**Formation energy, mean nearest-neighbour distance and density, crystals that contain zirconium**

Listed below are 10 crystals that contain zirconium. Their formation energy, mean nearest-neighbour distance and density were calculated in VASP 6.6.1 with r2SCAN. Mean atomic mass: from the formula, not from the calculations.

```
crystal       structure  formation energy (eV/atom)  mean nearest-neighbour distance (Å)  density (g/cm³)  mean atomic mass (u)
Y4Zr3HfO14         R-3m                       −3.87                                 2.13            5.950                 46.90
SrZrO3             Cmcm                       −3.64                                 2.20            5.394                 45.37
Zr2GeO6            C222                       −2.85                                 1.84            2.883                 39.01
ZrHfTi2N4          P2/m                       −1.95                                 2.15            8.122                 52.68
Zr7HfS4              Cm                       −1.23                                 2.65            6.453                 78.77
Zr6NiSn2          P-62m                       −0.49                                 2.84            7.231                 93.72
Zr3Pt          P6_3/mmc                       −0.45                                 2.92            9.604                117.19
ZrTi2VSi6Ge2         C2                       −0.43                                 2.54            5.194                 45.97
ZrTi2WSi4          Pmm2                       −0.35                                 2.56            6.347                 60.39
Zr3Hf3AlPb          R-3                       −0.18                                 2.83            9.989                130.42
```

Zr3Hf3AlPb tops the table in formation energy with −0.18 eV/atom, and Y4Zr3HfO14 comes last with −3.87 eV/atom. Formation energy and mean nearest-neighbour distance tend to rise together in this table. For ZrTi2WSi4 the formation energy is higher than for Zr6NiSn2 (−0.35 eV/atom, −0.49 eV/atom), but the mean nearest-neighbour distance is smaller (2.56 Å, 2.84 Å). Averaged over the 3 crystals that contain oxygen, formation energy is −3.45 eV/atom. The remaining crystals average −0.73 eV/atom.